Table of mean nearest-neighbour distance and ionisation energy for films that contain silver

For each of 15 films that contain silver, the table records the mean nearest-neighbour distance and ionisation energy as calculated with PBEsol in the unnamed plane-wave code.

| crystal | crystal structure | film | mean nearest-neighbour distance (Å) | ionisation energy (eV) |
|---|---|---|---|---|
| CsAg3S2(100) | C2/m | 7.3 Å | 2.5832 | 4.11 |
| Ag2Te(010) | P2_1/c | 4.4 Å | 2.7076 | 4.24 |
| Li7La3Ag2Bi6(10-10) | – | 12 Å, Ag at the surface | 2.8460 | 4.51 |
| SrAgBiSe3(010) | P2_1/m | 6.3 Å | 2.7080 | 4.75 |
| LiTa2AgTe6(010) | C2/m | 5.5 Å | 2.6987 | 4.83 |
| TlAgSe(010) | Pnma | 9.2 Å | 2.7248 | 4.85 |
| Ag2O(111) | Pn-3m | 10.9 Å | 2.0401 | 5.03 |
| Ag6TeO6(11-20) | R-3 | 10.3 Å | 2.0377 | 5.14 |
| ZnGaAgSe3(010) | Cm | 8.0 Å | 2.4079 | 5.60 |
| Ag2HgGeSe4(100) | I-42m | 5.9 Å | 2.4123 | 5.65 |
| GaAg2BS4(100) | I-4 | 8.2 Å | 2.0873 | 5.66 |
| LiAgCl2(10-10) | R-3m | 8.6 Å | 2.4158 | 5.82 |
| AgGaS2(110) | I-42d | 18.0 Å | 2.3181 | 5.87 |
| Mg2AlAgS4(100) | I-42m | 5.7 Å | 2.2635 | 6.10 |
| Ag2O3(110) | Fdd2 | 16.2 Å | 1.9794 | 6.24 |

On the whole, the ionisation energy is lower where the mean nearest-neighbour distance is larger. Compared with Ag2O(111), LiAgCl2(10-10) has the larger mean nearest-neighbour distance (2.4158 Å against 2.0401 Å) and yet the higher ionisation energy (5.82 eV against 5.03 eV). Another exception concerns TlAgSe(010) and CsAg3S2(100). Of the two, TlAgSe(010) has the larger mean nearest-neighbour distance, 2.7248 Å as opposed to 2.5832 Å, whereas its ionisation energy is higher: 4.85 eV for TlAgSe(010) and 4.11 eV for CsAg3S2(100). Of the crystals listed, Li7La3Ag2Bi6(10-10) has the largest mean nearest-neighbour distance, at 2.8460 Å, and Ag2O3(110) the smallest, at 1.9794 Å.